Results for crystals with the diamond structure: density and volume per atom

Using LDA in VASP 6.6.1, we computed the density and volume per atom of 7 crystals with the diamond structure. The table summarizes these results.

| crystal | density (g/cm³) | volume per atom (Å³) |
|---|---|---|
| W | 13.02 | 23.45 |
| Pb | 8.63 | 39.87 |
| Mo | 7.33 | 21.73 |
| In | 5.63 | 33.85 |
| Br | 3.49 | 38.06 |
| Cs | 1.49 | 147.87 |
| Rb | 1.19 | 119.19 |

The volume per atom reaches its maximum of 147.87 Å³ for Cs. Its minimum, 21.73 Å³, belongs to Mo. In most cases, the crystals with a higher density have a smaller volume per atom. Compare Pb with In. The density is higher for Pb (8.63 g/cm³ against 5.63 g/cm³). The volume per atom is larger for Pb (39.87 Å³ against 33.85 Å³). The higher density of Pb compared with In arises from heavier atoms. Their mean mass is 207 u, compared with 115 u for In. This outweighs the larger volume per atom of Pb, since density is the ratio of the two.